The maximum atomic spin moment and density of states near the Fermi level given here for 10 point defects in crystals that contain cobalt are results of PBEsol calculations run in VASP 6.6.1.

\begin{tabular}{lrrrr}
\hline
crystal & crystal structure & defect & max. spin moment of an atom (μB) & DOS within 0.4 eV of the Fermi level (states/eV per atom) \\
\hline
ZrTiCoSi2 & I-4m2 & Hf-doped, cell of 25 atoms & 0.61 & 0.9 \\
Fe5Co2Ni3 & P4/mmm & 10\% Zn & 2.59 & 1.0 \\
HfCoNiSi2 & I-4m2 & As-doped, cell of 25 atoms & 0.43 & 0.6 \\
Co3Ag3Sb2 & P4mm & Sb vacancy (13-fold site), cell of 31 atoms & 1.61 & 0.9 \\
Li3FeCo2O6 & C2/m & O vacancy (next to 1 Co, 2 Fe and 3 Li), cell of 35 atoms & 3.83 & 0.3 \\
MnCoSb6 & C2/m & Mn vacancy, cell of 31 atoms & 2.26 & 0.5 \\
CoNiCu & P3m1 & Co-on-Ni antisite, cell of 27 atoms & 1.64 & 1.0 \\
FeCo2 & P-3m1 & 11.1\% Pt & 2.43 & 1.1 \\
VCo2Sn & Heusler & Sb-doped, cell of 32 atoms & 1.02 & 1.1 \\
FeCo & CsCl type & Pb-doped, cell of 32 atoms & 2.72 & 0.9 \\
\hline
\end{tabular}

The table shows no clear relation between the maximum atomic spin moment and the density of states near the Fermi level. For the 4 crystals that contain iron, the mean maximum atomic spin moment is 2.89 μB, against 1.26 μB for the rest. The largest maximum atomic spin moment in the table belongs to the O vacancy in Li3FeCo2O6, at 3.83 μB, and the smallest to As-doped HfCoNiSi2, at 0.43 μB.